# Computed values of density of states near the Fermi level and maximum zone-centre phonon frequency without LO shift in crystals of three elements

Each row of the table is one of 16 crystals of three elements. The columns hold density of states near the Fermi level and maximum zone-centre phonon frequency without LO shift. These were obtained from calculations with PBEsol in the unnamed plane-wave code.

<table>
<tr><th>crystal</th><th>structure</th><th>DOS within 0.2 eV of the Fermi level (states/eV per atom)</th><th>max. phonon at Γ, no LO shift (cm⁻¹)</th></tr>
<tr><td>In2CuRh</td><td>P4/mmm</td><td>0.460</td><td>178</td></tr>
<tr><td>In4NiCu</td><td>P4/mmm</td><td>0.352</td><td>196</td></tr>
<tr><td>TlPd5Se</td><td>P4/mmm</td><td>0.460</td><td>211</td></tr>
<tr><td>Fe2PdRu</td><td>P4/mmm</td><td>1.566</td><td>238</td></tr>
<tr><td>Ga4Sb3As</td><td>P3m1</td><td>0.039</td><td>246</td></tr>
<tr><td>CoCuGe2</td><td>Pmn2_1</td><td>0.396</td><td>271</td></tr>
<tr><td>MnZnGe</td><td>P4/nmm</td><td>0.576</td><td>285</td></tr>
<tr><td>Ni3Sn2Te2</td><td>R-3m</td><td>0.682</td><td>288</td></tr>
<tr><td>Mn3Ge2Pb</td><td>P6/mmm</td><td>0.479</td><td>313</td></tr>
<tr><td>CuSnP2</td><td>I-42d</td><td>0.483</td><td>336</td></tr>
<tr><td>CaLiPb</td><td>P-6m2</td><td>0.392</td><td>340</td></tr>
<tr><td>Hf4Si3Ge</td><td>P2/m</td><td>0.451</td><td>352</td></tr>
<tr><td>ThGaSi</td><td>I-4m2</td><td>0.693</td><td>380</td></tr>
<tr><td>Sc6As2S</td><td>C2/m</td><td>1.014</td><td>392</td></tr>
<tr><td>LiPd2Ge</td><td>Heusler</td><td>0.443</td><td>405</td></tr>
<tr><td>VMoSi4</td><td>Cmmm</td><td>0.350</td><td>427</td></tr>
</table>

The density of states near the Fermi level is highest for Fe2PdRu (1.566 states/eV per atom) and lowest for Ga4Sb3As (0.039 states/eV per atom). The density of states near the Fermi level does not follow the maximum zone-centre phonon frequency without LO shift in any clear way here. Of the crystals in the table, 3 contain palladium. Their mean density of states near the Fermi level is 0.823 states/eV per atom. For the rest the mean is 0.490 states/eV per atom.